### Crystals that contain oxygen: band gap, mean nearest-neighbour distance and formation energy

Here are 9 crystals that contain oxygen, with their band gap, mean nearest-neighbour distance and formation energy as calculated with PBE using VASP. The column for mean atomic mass is the exception here: it is read off the formula, not computed. Measured band gaps are usually larger than those calculated with PBE.

```
crystal,band gap (eV),mean nearest-neighbour distance (Å),formation energy (eV/atom),mean atomic mass (u)
CaZr2SnO6 (P4/mmm),2.6,2.2394,-2.750,44
Ag2HgO2 (I4/mmm),0.0,2.2134,-0.058,90
TaGaSn2O6 (P4/mmm),1.6,2.1228,-1.827,58
SrLiLaNb3O9 (P3m1),0.0,2.1215,-2.762,44
TaInO4 (Cmcm),2.9,1.9059,-2.224,60
TaNbO5 (Pmc2_1),2.7,1.8641,-2.733,51
ZrSi2O6 (C2/c),5.0,1.6763,-2.998,27
Si2GePbO8 (P3),1.7,1.6741,-1.888,39
MgSO4 (Cmcm),5.5,1.5739,-1.958,20
```

As a rule, mean atomic mass and mean nearest-neighbour distance rise together in this table. Not every pair fits. With a mean atomic mass of 60 u, TaInO4 is ahead of CaZr2SnO6 at 44 u, but its mean nearest-neighbour distance of 1.9059 Å is smaller than the 2.2394 Å of CaZr2SnO6. CaZr2SnO6 tops the list for mean nearest-neighbour distance with 2.2394 Å, while MgSO4 comes last with 1.5739 Å.